## Gallium-doped crystals: change in volume per atom, density of states near the Fermi level, substitution energy and distance to the site's neighbours

For 12 gallium-doped crystals we calculated the change in volume per atom, density of states near the Fermi level, substitution energy and distance to the site's neighbours with PBEsol, using Quantum ESPRESSO 7.5, and the results are collected in the following table.

| crystal | crystal structure | defect | change in volume (%) | DOS within 0.4 eV of the Fermi level (states/eV per atom) | substitution energy (eV) | mean distance to neighbours (Å) |
|---|---|---|---|---|---|---|
| WSi2 | I4/mmm | Ga-doped, cell of 27 atoms | 0.6 | 0.17 | 0.6 | 2.64 |
| WGe2SnO8 | Cmm2 | Ga-doped, cell of 24 atoms | 0.1 | 0.20 | −1.4 | 2.00 |
| Cd | hcp | Ga-doped, cell of 36 atoms | 0.0 | 0.25 | 0.3 | 3.10 |
| NiSi2 | fluorite | Ga-doped, cell of 24 atoms | 0.1 | 0.26 | −0.1 | 2.39 |
| AlCu | R-3m | Ga-doped, cell of 32 atoms | 0.1 | 0.32 | 0.2 | 2.66 |
| TaNbSi2C4 | P3m1 | Ga-doped, cell of 32 atoms | 1.1 | 0.35 | 0.8 | 2.05 |
| TiN | rock salt | Ga-doped, cell of 32 atoms | 0.3 | 0.37 | 4.4 | 2.08 |
| WSiC2 | P6_3mc | Ga-doped, cell of 32 atoms | 1.4 | 0.38 | 1.2 | 2.04 |
| MoSiC2 | P3m1 | Ga-doped, cell of 32 atoms | 1.1 | 0.40 | 1.6 | 2.02 |
| MnAl2Ni3 | P4/mmm | Ga-doped, cell of 24 atoms | 2.4 | 0.53 | 1.7 | 2.61 |
| Ti5Si3 | P6_3/mcm | Ga-doped, cell of 32 atoms | 0.5 | 0.69 | 1.0 | 2.72 |
| AuPt3 | Cmmm | Ga-doped, cell of 32 atoms | −0.6 | 1.04 | −2.0 | 2.75 |

- Crystals with a larger change in volume per atom mostly have a higher substitution energy as well.
- Not every pair fits. Ga-doped TaNbSi2C4 has a change in volume per atom of 1.1 % and Ga-doped TiN one of 0.3 %, so the change in volume per atom of Ga-doped TaNbSi2C4 is larger, but the substitution energy of Ga-doped TaNbSi2C4 is lower: 0.8 eV, compared with 4.4 eV for Ga-doped TiN.
- Taking only the 3 crystals that contain carbon, we get a mean change in volume per atom of 1.2 %. The other crystals give 0.4 %.
- Ga-doped MnAl2Ni3 has the largest change in volume per atom here, 2.4 %, while Ga-doped AuPt3 has the smallest change in volume per atom, −0.6 %.